## Calculated distance to the site's neighbours and change in volume per atom of point defects in crystals that contain silicon

The distance to the site's neighbours and change in volume per atom of 11 point defects in crystals that contain silicon are listed in the table below. All values were calculated at the PET-OMat-S level with UPET 0.3.1.

```
crystal     crystal structure                                           defect  mean distance to neighbours (Å)  change in volume (%)
SiGe                     P3m1                       Bi-doped, cell of 36 atoms                             2.70                 2.187
SiC                      Imm2  25% N, +2.25% biaxial strain in the (110) plane                             1.93                -1.910
Co3Si                P6_3/mmc                       Ga-doped, cell of 24 atoms                             2.51                 1.702
NiPd2PtSi4                 Pm                                           25% Au                             2.74                 1.978
TiSi2                    Fddd                                         4.17% Ga                             2.71                 0.667
ZrTiCoSi2               I-4m2                                           20% Ta                             2.58                 0.705
Si4Ge                    R-3m                                         4.17% Ga                             2.43                 0.760
PdPtSi2                    Cc                                         6.25% Ga                             2.66                 0.404
Si3N4                    P31c                       In-doped, cell of 28 atoms                             2.04                 5.132
ZrTiSi2                P2_1/m    25% Zn, +1% biaxial strain in the (100) plane                             2.71                 1.642
Co3Ni2Si10               C2/m                       Cu-doped, cell of 30 atoms                             2.39                 0.845
```

No clear relation between the distance to the site's neighbours and the change in volume per atom is apparent in this table. For the 3 crystals that contain titanium, the distance to the site's neighbours averages 2.67 Å, against 2.43 Å for all other entries. The largest distance to the site's neighbours in the table is found for NiPd2PtSi4 with 25% Au (2.74 Å), and the smallest for SiC with 25% N (1.93 Å).